### Crystals that contain selenium compared by effective electron mass, band gap and effective hole mass

Below are the effective electron mass, band gap and effective hole mass of 9 crystals that contain selenium. They come from r2SCAN+D3(BJ) calculations in VASP. Structural relaxation was done separately, with PBE+D3(BJ). The column for mean atomic mass is derived from the formula rather than calculated.

| crystal | structure | electron mass (mₑ) | band gap (eV) | hole mass (mₑ) | mean atomic mass (u) |
|---|---|---|---|---|---|
| Sn4Se5S3 | Pm | 0.31 | 0.820 | 0.726 | 80.49 |
| In4TeSe2S | Cm | 0.11 | 0.642 | 0.183 | 97.11 |
| Bi4Te3Se3 | P2/m | 0.12 | 0.415 | 0.102 | 145.56 |
| Sb8SeS11 | Pm | 0.47 | 1.290 | 0.855 | 70.29 |
| In2SeS | P-1 | 0.27 | 1.063 | 0.338 | 85.17 |
| GaInSeS | R3m | 0.14 | 1.186 | 0.292 | 73.89 |
| Sb4Se5S | Pmn2_1 | 0.40 | 1.015 | 0.867 | 91.40 |
| Sb8Se5S7 | Pm | 0.37 | 1.096 | 0.673 | 79.67 |
| HgPbTeSe | P6_3mc | 0.38 | 0.567 | 0.543 | 153.59 |

The effective electron mass largely follows the effective hole mass. Crystals with a larger effective hole mass mostly show a larger effective electron mass. An exception is Sn4Se5S3. Its effective hole mass of 0.726 mₑ is larger than the 0.543 mₑ of HgPbTeSe. Its effective electron mass of 0.31 mₑ is smaller than the 0.38 mₑ of HgPbTeSe. On average, the effective hole mass is 0.798 mₑ for the 3 crystals that contain antimony. For the rest, it is 0.364 mₑ. Calculations of this kind cannot confirm that each crystal can be made. Some of them exist only on paper.